The table lists 9 crystals that contain silicon. For each, the transverse speed of sound, formation energy, maximum zone-centre phonon frequency without LO shift and elastic constant C12 come from PET-OMat-S calculations run in UPET 0.3.1.

```
crystal	structure	transverse speed of sound (km/s)	formation energy (eV/atom)	max. phonon at Γ, no LO shift (cm⁻¹)	C12 (GPa)
TiPt6Si2	P-6	1.669	-0.6482	328	199.67
Co7NiSi8	R3	4.098	-0.5978	435	144.09
Pt4SiGe	P4/mmm	1.947	-0.5586	372	193.13
Ni2Pt2SiGe	P4mm	1.991	-0.5138	427	174.76
GaNi6Si2	P-62m	3.092	-0.4376	386	152.93
NiRu2Si6	I4/mmm	2.371	-0.3281	335	141.52
Li18Si3Sn5	P3m1	2.698	-0.3115	417	27.17
SiC	zinc blende	7.640	-0.2671	777	124.12
MnAuSi	half-Heusler	1.672	0.0465	222	89.14
```

As a tendency, a higher transverse speed of sound goes with a higher maximum zone-centre phonon frequency without LO shift. An exception is GaNi6Si2: its transverse speed of sound is higher than that of Ni2Pt2SiGe (3.092 km/s against 1.991 km/s), yet its maximum zone-centre phonon frequency without LO shift is lower (386 cm⁻¹ against 427 cm⁻¹). Of the crystals in the table, SiC has the highest maximum zone-centre phonon frequency without LO shift, 777 cm⁻¹, and MnAuSi the lowest maximum zone-centre phonon frequency without LO shift, 222 cm⁻¹.